**Calculated Fermi velocity and density of states near the Fermi level of elemental crystals**

The table below lists the Fermi velocity and density of states near the Fermi level of 17 elemental crystals, all calculated with RPBE in Elk. We start from structures that had already been relaxed with PBEsol.

```
crystal  structure  mean Fermi velocity (×10⁵ m/s)  DOS within 0.2 eV of the Fermi level (states/eV per atom)
Pt             bcc                           6.869                                                      0.953
Mo             bcc                           8.034                                                      0.622
Nb             bcc                           5.762                                                      1.470
Sr             hcp                           2.555                                                      1.380
Cr             bcc                           5.396                                                      0.670
Cd             hcp                          14.506                                                      0.211
Ag             bcc                          13.820                                                      0.278
Ti             hcp                           2.829                                                      1.026
Bi             bcc                          13.765                                                      0.642
Ti          P6/mmm                           2.352                                                      0.924
Fe             bcc                           4.164                                                      0.924
Ti             fcc                           3.551                                                      1.629
Ti             bcc                           3.111                                                      2.175
Sr        P6_3/mmc                           2.462                                                      1.300
Ca        P6_3/mmc                           2.990                                                      1.284
W              bcc                           8.232                                                      0.453
Ta             bcc                           6.102                                                      1.300
```

- There is a general tendency for the Fermi velocity to be lower in crystals whose density of states near the Fermi level is higher, even if not every pair follows it.
- One exception is Nb compared with Ti (P6/mmm). Its density of states near the Fermi level of 1.470 states/eV per atom exceeds the 0.924 states/eV per atom of Ti (P6/mmm), while its Fermi velocity of 5.762 ×10⁵ m/s is higher than the 2.352 ×10⁵ m/s of Ti (P6/mmm).
- Likewise, Ti (bcc) has a higher density of states near the Fermi level than Sr (P6_3/mmc) (2.175 states/eV per atom versus 1.300 states/eV per atom), but its Fermi velocity is higher, with 3.111 ×10⁵ m/s for Ti (bcc) compared with 2.462 ×10⁵ m/s for Sr (P6_3/mmc).
- For the 4 crystals that contain titanium, the density of states near the Fermi level averages 1.438 states/eV per atom, whereas the remaining crystals have a mean of 0.884 states/eV per atom.